For 11 crystals of space group Pm that contain germanium, density, mean nearest-neighbour distance and density of states near the Fermi level were calculated with PBEsol using VASP. The results are listed below.

| crystal | density (g/cm³) | mean nearest-neighbour distance (Å) | DOS within 0.2 eV of the Fermi level (states/eV per atom) |
|---|---|---|---|
| Ru4Si3Ge | 8.572 | 2.441 | 0.67 |
| PtIrSiGe | 13.407 | 2.437 | 0.15 |
| Ti4GeSn2C | 5.846 | 2.403 | 0.70 |
| Ti2Ni2Si3Ge | 5.655 | 2.400 | 0.57 |
| Pd3PtGe4 | 10.491 | 2.484 | 0.29 |
| Pt3IrSi2Ge2 | 13.306 | 2.440 | 0.25 |
| PtRuSiGe | 11.282 | 2.444 | 0.15 |
| PdRu3SiGe3 | 9.409 | 2.451 | 0.46 |
| Co3PdGe4 | 8.839 | 2.346 | 0.44 |
| Pt3IrSi3Ge | 12.959 | 2.415 | 0.24 |
| ZrV3Si2Ge2 | 6.310 | 2.475 | 0.85 |

In this table, density and mean nearest-neighbour distance show no clear relation. The largest mean nearest-neighbour distance in the table belongs to Pd3PtGe4 at 2.484 Å, the smallest to Co3PdGe4 at 2.346 Å.